Computed mean nearest-neighbour distance, surface energy, ionisation energy and electron affinity of films with (010) faces

PBE calculations in the unnamed plane-wave code supplied the mean nearest-neighbour distance, surface energy, ionisation energy and electron affinity of the 12 films with (010) faces in the following table.

| crystal | crystal structure | film | mean nearest-neighbour distance (Å) | surface energy (J/m²) | ionisation energy (eV) | electron affinity (eV) |
|---|---|---|---|---|---|---|
| Li2CrO3(010) | Cc | 4.2 Å | 1.78 | 0.90 | 3.171 | 3.1 |
| LaInCu2O4(010) | C2/m | 9.1 Å | 1.93 | 0.56 | 3.980 | 2.8 |
| TaNO(010) | P2_1/c | 10.1 Å | 1.99 | 2.95 | 3.245 | 2.6 |
| Sc3AlN4(010) | C2/m | 7.8 Å | 2.04 | 2.59 | 3.486 | 2.8 |
| MgCd3O4(010) | Cm | 8.9 Å | 2.07 | 0.78 | 5.762 | 4.8 |
| La2NiSnO6(010) | P2_1/c | 11.6 Å | 2.12 | 0.98 | 4.856 | 4.0 |
| ZnBe3TeSe2S(010) | Cm | 3.8 Å | 2.15 | 0.59 | 5.535 | 3.8 |
| YSc2N3(010) | C2/m | 14.8 Å | 2.22 | 2.16 | 2.829 | 2.7 |
| Si3Ge4Sn2C(010) | Cm | 3.9 Å | 2.23 | 0.54 | 4.905 | 4.2 |
| Ga3Sb2P(010) | Imm2 | 12.7 Å | 2.49 | 0.44 | 4.506 | 4.3 |
| Ba3P4(010) | Fdd2 | 9.2 Å | 2.65 | 0.45 | 2.762 | 2.2 |
| BiSeCl(010) | Pnma | 6.2 Å | 2.67 | 0.34 | 5.769 | 4.3 |

The ionisation energy and the electron affinity broadly go together: crystals whose ionisation energy is higher mostly have a larger electron affinity. ZnBe3TeSe2S(010) and Ga3Sb2P(010) do not fit the pattern. With 5.535 eV, ZnBe3TeSe2S(010) has a higher ionisation energy than Ga3Sb2P(010) with 4.506 eV, yet the electron affinity of ZnBe3TeSe2S(010) (3.8 eV) is smaller than that of Ga3Sb2P(010) (4.3 eV). For the 3 crystals that contain nitrogen, the mean ionisation energy comes to 3.187 eV. The remaining crystals average 4.583 eV. The ionisation energy ranges from 2.762 eV for Ba3P4(010) to 5.769 eV for BiSeCl(010).